## Calculated refractive index at 193 nm, band gap, refractive index at 589 nm and extinction coefficient at 193 nm of crystals that contain sulfur

For 8 crystals that contain sulfur, refractive index at 193 nm, band gap, refractive index at 589 nm and extinction coefficient at 193 nm were calculated with LDA in GPAW and are tabulated below. Structures were relaxed beforehand with r2SCAN.

```
crystal,structure,refractive index at 193 nm,band gap (eV),refractive index at 589 nm,extinction coefficient at 193 nm
Ga2TeSeS,Cc,1.8,1.75,3.38,1.971
CuInS2,P-4m2,1.9,0.00,2.83,1.735
In4Cu4Se5S3,Imm2,1.9,0.00,2.90,1.868
Ag2HgSnSe2S2,Fmm2,2.0,0.00,2.80,1.816
CaAgAuSiS4,C2,2.0,0.64,3.10,1.754
Ag2HgSnSe2S2,C2,2.0,0.00,2.79,1.810
CaAu2SiS4,I222,2.1,1.09,3.10,1.714
AlCuS2,I-42d,2.9,1.72,3.01,2.026
```

Where the refractive index at 589 nm is higher, the band gap is usually larger too. An exception: CaAgAuSiS4 has the higher refractive index at 589 nm (3.10 against 3.01 for AlCuS2) but a smaller band gap (0.64 eV against 1.72 eV).

With LDA, calculated band gaps are usually smaller than measured.